For 13 crystals that contain magnesium we calculated the band gap and formation energy with PBEsol in Quantum ESPRESSO, and the table collects the results. The mean atomic mass is just the formula's atomic masses averaged, so it is not an output of the calculations.

| crystal | structure | band gap (eV) | mean atomic mass (u) | formation energy (eV/atom) |
|---|---|---|---|---|
| Mg2Ag2CO | R3m | 0.0 | 49 | -0.01 |
| MgVO2 | C2/m | 0.0 | 27 | -2.23 |
| MgTi | R-3m | 0.0 | 36 | 0.20 |
| MgAuN | half-Heusler | 0.0 | 78 | 0.30 |
| Mg2Co3Ni3C2 | P-4m2 | 0.0 | 43 | -0.12 |
| MgZnHg2Se4 | C2 | 0.2 | 101 | -0.55 |
| Mg3Zn2Se5 | C2/m | 0.4 | 60 | -0.90 |
| MgSn4O5 | P6_3mc | 0.4 | 58 | -1.28 |
| MgTiBi2O6 | R-3 | 2.4 | 59 | -2.11 |
| MgAl4GeN6 | Cm | 3.2 | 24 | -1.20 |
| Mg2ZrHf2TiO10 | Cm | 3.4 | 44 | -3.27 |
| K2MgCl2F2 | I4/mmm | 5.0 | 30 | -2.46 |
| CaMgSi2O6 | R-3 | 5.3 | 22 | -2.89 |

In general, a larger band gap comes with a lower formation energy in this table, with some exceptions. Not every pair fits. For Mg3Zn2Se5 the band gap is 0.4 eV and for MgVO2 it is 0.0 eV, so Mg3Zn2Se5 is ahead there. Its formation energy, however, is higher: -0.90 eV/atom for Mg3Zn2Se5, -2.23 eV/atom for MgVO2.